## Computed bulk modulus, minimum optical phonon frequency and volume per atom, crystals that contain molybdenum

This table collects bulk modulus, minimum optical phonon frequency and volume per atom for 13 crystals that contain molybdenum, all obtained from PET-OMAD-S calculations in UPET.

```
crystal           bulk modulus (GPa)  min. optical phonon at Γ (cm⁻¹)  volume per atom (Å³)
TaWMoAs3 (P-6m2)               190.0                               56                 16.20
Ta2V3MoC6 (P3m1)               301.2                               68                  9.74
TiMo4 (Fmmm)                   218.3                               88                 15.35
TiNbMo2 (Cmmm)                 184.8                               97                 15.84
Ta2WMo2 (C2/m)                 234.5                              114                 16.22
HfTi2MoSi8 (Pm)                141.7                              119                 14.34
Nb2MoSi4Ge2 (Cm)               162.4                              137                 14.55
NbWMo2 (Pm)                    241.5                              142                 15.90
Ti2VMoN2 (Imm2)                198.1                              151                 11.64
NbV4Mo (F-43m)                 187.7                              164                 14.21
NbWMo2 (Heusler)               243.7                              180                 15.87
TiMoC (P3m1)                   209.4                              186                 12.27
MoSb (WC type)                 149.1                              237                 19.09
```

- The extremes of volume per atom are 19.09 Å³ for MoSb and 9.74 Å³ for Ta2V3MoC6.
- Sorting by bulk modulus gives no clear ordering of the volume per atom.
- For the 3 crystals that contain vanadium, the mean volume per atom is 11.86 Å³, compared with 15.56 Å³ for the others.